Each row is one of 11 crystals that contain aluminium. The columns give the effective electron mass and band gap. These are calculated values, obtained with rev-vdW-DF2 in VASP. The structures used here come from an earlier relaxation with PBEsol.

```
crystal,structure,electron mass (mₑ),band gap (eV)
AlGaSeS2,Cm,0.60,1.09
Sc2AlIn3N6,Cm,0.20,1.27
Ga3AlAs4,I-42m,0.04,0.66
ScAlInN3,P3m1,0.54,1.69
Al2GaN3,I4/mmm,0.47,2.55
Lu4ScAl2GaO12,R3,0.45,3.89
AlInO3,R3c,0.29,2.51
Al2Ga2Se5S,Cm,0.19,0.73
Al2Ga2Se3S3,Cm,0.18,0.82
La2ScAlO6,P4/mmm,0.63,2.96
InAlN2,R3m,0.14,0.86
```

As a rule of thumb, a larger band gap comes with a larger effective electron mass in this table. Some crystals do not follow it. One exception is Lu4ScAl2GaO12. It has a larger band gap than AlGaSeS2 (3.89 eV against 1.09 eV), but its effective electron mass is smaller (0.45 mₑ against 0.60 mₑ).

InAlN2 and Al2Ga2Se5S are another exception. InAlN2 has the larger band gap (0.86 eV against 0.73 eV), but its effective electron mass is smaller: 0.14 mₑ against 0.19 mₑ. Among these crystals, the band gap of Lu4ScAl2GaO12 is largest, at 3.89 eV. The band gap of Ga3AlAs4 is smallest, at 0.66 eV. For the 3 crystals that contain oxygen, the band gap averages 3.12 eV. For the remaining crystals it averages 1.21 eV.